Elastic constant C11, shear modulus, minimum direct gap and longitudinal speed of sound across a set of crystals that contain arsenic

Here are 16 crystals that contain arsenic with their elastic constant C11, shear modulus, minimum direct gap and longitudinal speed of sound. Every value comes from a PBE calculation in VASP 6.6.1.

| crystal | structure | C11 (GPa) | shear modulus (GPa) | minimum direct gap (eV) | longitudinal speed of sound (km/s) |
|---|---|---|---|---|---|
| K2Ca2AsP | P4mm | 48 | 10.9 | 1.58 | 4.1 |
| Sr6BiAsN2 | Fm-3m | 100 | 37.9 | 0.36 | 4.4 |
| Ga3AlAs4 | P-43m | 101 | 40.6 | 0.53 | 5.0 |
| In5AsP4 | I-4m2 | 103 | 29.9 | 0.21 | 4.5 |
| Al2SbAs | R3m | 105 | 33.1 | 0.36 | 5.1 |
| Al4SbAsP2 | P-42m | 105 | 39.4 | 0.58 | 6.1 |
| Al4As3P | I-42m | 109 | 41.5 | 1.50 | 6.2 |
| Al4InAs2P3 | R3m | 132 | 40.2 | 1.67 | 6.1 |
| Al2BAs3 | P3m1 | 135 | 46.9 | 0.31 | 5.9 |
| Al4AsP3 | R3m | 148 | 45.2 | 2.25 | 7.2 |
| LiAsO2 | R-3m | 206 | 45.1 | 1.60 | 6.0 |
| NbPbAsO6 | P312 | 213 | 39.2 | 1.26 | 5.0 |
| B4Sb2AsP | P-42m | 224 | 104.1 | 0.84 | 7.0 |
| TaPbAsO6 | P312 | 225 | 42.8 | 1.49 | 4.7 |
| AlAsO3 | R3m | 249 | 42.2 | 4.52 | 6.1 |
| BAs | wurtzite | 318 | 126.6 | 2.05 | 7.7 |

Sort by shear modulus and the elastic constant C11 mostly climbs along, though a few crystals step out of line. Take Al4As3P and NbPbAsO6: the shear modulus is higher for Al4As3P (41.5 GPa against 39.2 GPa), but the elastic constant C11 is lower (109 GPa against 213 GPa). Averaged over the 4 crystals that contain oxygen, the elastic constant C11 is 223 GPa, against 136 GPa for the rest. One limit of these calculations is that they do not show whether the crystals can be made. Some of them are purely on paper.